Listed here are 10 crystals of three elements together with their minimum optical phonon frequency, maximum zone-centre phonon frequency without LO shift and volume per atom, as calculated in UPET at the PET-OMat-S level.

<table>
<tr><th>crystal</th><th>structure</th><th>min. optical phonon at Γ (cm⁻¹)</th><th>max. phonon at Γ, no LO shift (cm⁻¹)</th><th>volume per atom (Å³)</th></tr>
<tr><td>Hg3TeSe2</td><td>P-3m1</td><td>-72.0</td><td>102.8</td><td>26.012</td></tr>
<tr><td>ScFeTe3</td><td>cubic perovskite</td><td>-166.7</td><td>204.8</td><td>26.811</td></tr>
<tr><td>NbMnSn2</td><td>P2_1</td><td>59.1</td><td>218.7</td><td>19.583</td></tr>
<tr><td>MgSnSe2</td><td>R-3m</td><td>56.7</td><td>219.6</td><td>24.593</td></tr>
<tr><td>Al2GaSb3</td><td>Imm2</td><td>62.1</td><td>305.8</td><td>30.169</td></tr>
<tr><td>TiAl4Mo</td><td>F222</td><td>19.9</td><td>369.2</td><td>15.939</td></tr>
<tr><td>Ti3SnS8</td><td>P-4m2</td><td>-103.9</td><td>377.3</td><td>19.742</td></tr>
<tr><td>HfRuN2</td><td>P3m1</td><td>-90.6</td><td>601.3</td><td>11.845</td></tr>
<tr><td>TiNb3O8</td><td>P2/m</td><td>88.5</td><td>656.7</td><td>11.886</td></tr>
<tr><td>Si3GeC2</td><td>Cc</td><td>143.9</td><td>746.2</td><td>13.430</td></tr>
</table>

There is a broad tendency for the maximum zone-centre phonon frequency without LO shift to fall as the volume per atom rises, with some exceptions. Al2GaSb3 does not follow this pattern: its volume per atom is larger than that of Hg3TeSe2 (30.169 Å³ against 26.012 Å³), yet its maximum zone-centre phonon frequency without LO shift is higher (305.8 cm⁻¹ against 102.8 cm⁻¹).

Convention used here: a negative phonon frequency is an imaginary one. A structure with such a frequency is not stable in this form.